### Shear modulus, elastic constant C44 and band gap of crystals of space group R3m that contain selenium, calculated values

For 8 crystals of space group R3m that contain selenium, we calculated the shear modulus, elastic constant C44 and band gap with PBEsol+D3(BJ), using SIESTA 5.4.2. The results are given below.

```
crystal     shear modulus (GPa)  C44 (GPa)  band gap (eV)
ZnAlAsSe                     32       28.1            1.7
Al2SeS                       23       12.8            1.1
MgCd3Se2S2                   15       12.3            1.0
AlHgAsSe                     24       22.0            0.5
In2SeS                       18       14.4            0.5
GaInSe2                      21       16.4            0.3
InSe                         17       14.1            0.3
MgHg3Se2S2                   10        8.4            0.0
```

The elastic constant C44 mostly increases together with the shear modulus. Al2SeS departs from this trend. Its shear modulus is higher than that of In2SeS (23 GPa against 18 GPa), yet its elastic constant C44 is lower (12.8 GPa against 14.4 GPa). ZnAlAsSe has the highest shear modulus in the table, and MgHg3Se2S2 has the lowest shear modulus.